**Distance to the site's neighbours and maximum atomic spin moment across a set of point defects in crystals that contain nitrogen**

In the following table, 12 point defects in crystals that contain nitrogen are compared by their distance to the site's neighbours and maximum atomic spin moment. These values come from calculations with PBEsol in VASP 6.6.1.

```
crystal     crystal structure                      defect  mean distance to neighbours (Å)  max. spin moment of an atom (μB)
AlN               zinc blende                    12.5% Co                            1.929                              2.63
GaAlN2                 Pmn2_1  Fe-doped, cell of 32 atoms                            1.954                              3.72
NaPN2                   I-42d  Ge-doped, cell of 32 atoms                            1.828                              0.06
Mg3VN3                   Cmcm   S-doped, cell of 28 atoms                            2.185                              0.64
MgSiN2                  I-42d                      25% Al                            1.874                              0.15
Al5GaN6                  P31m                     16.7% C                            1.975                              0.28
Si3N4                  P6_3/m   C-doped, cell of 28 atoms                            1.815                              0.35
ScIn3N4                 Pm-3m  Hg-doped, cell of 32 atoms                            2.427                              0.10
CsCSN                    Pnma  Ga-doped, cell of 32 atoms                            1.787                              0.54
VWN2                    P-6m2                    11.1% Co                            2.128                              1.48
Si5GeN8                    Pm                     6.25% C                            1.821                              0.34
SiGe2Sn3N8                 Pm                     12.5% C                            1.837                              0.35
```

Of the crystals in the table, Fe-doped GaAlN2 has the largest maximum atomic spin moment, at 3.72 μB, and Ge-doped NaPN2 has the smallest maximum atomic spin moment, at 0.06 μB. The maximum atomic spin moment and the distance to the site's neighbours do not seem to be related in any clear way for these crystals. For the crystals that contain aluminium, 3 in total, the mean maximum atomic spin moment is 2.21 μB. For the rest it is 0.45 μB.